The table below lists the maximum gap near the Fermi level and change in volume per atom of 8 point defects in crystals that contain oxygen, all calculated with PBE+D3(BJ) in SIESTA 5.4.2.

| crystal | crystal structure | defect | max. gap near the Fermi level (eV) | change in volume (%) |
|---|---|---|---|---|
| Zn3CdO4 | R3m | Li-doped, cell of 32 atoms | 0.54 | -0.94 |
| Cu2O | Pn-3m | 25% N | 0.72 | -1.28 |
| ZnO | rock salt | Sb-doped, cell of 54 atoms | 0.80 | 3.04 |
| LiO | P6_3/mmc | S-doped, cell of 32 atoms | 1.39 | 6.43 |
| LaAuO2 | P6_3/mmc | 25% Cd | 1.72 | -3.42 |
| Na2O | antifluorite | Mg-doped, cell of 48 atoms | 1.81 | 0.72 |
| Si3SnO8 | Cmmm | B-doped, cell of 24 atoms | 3.05 | 3.77 |
| CsHSO4 | P2_1/c | Rb-doped, cell of 28 atoms | 5.65 | -2.64 |

The largest change in volume per atom belongs to S-doped LiO (6.43 %), the smallest to LaAuO2 with 25% Cd (-3.42 %). Change in volume per atom and maximum gap near the Fermi level don't follow each other in any obvious way here.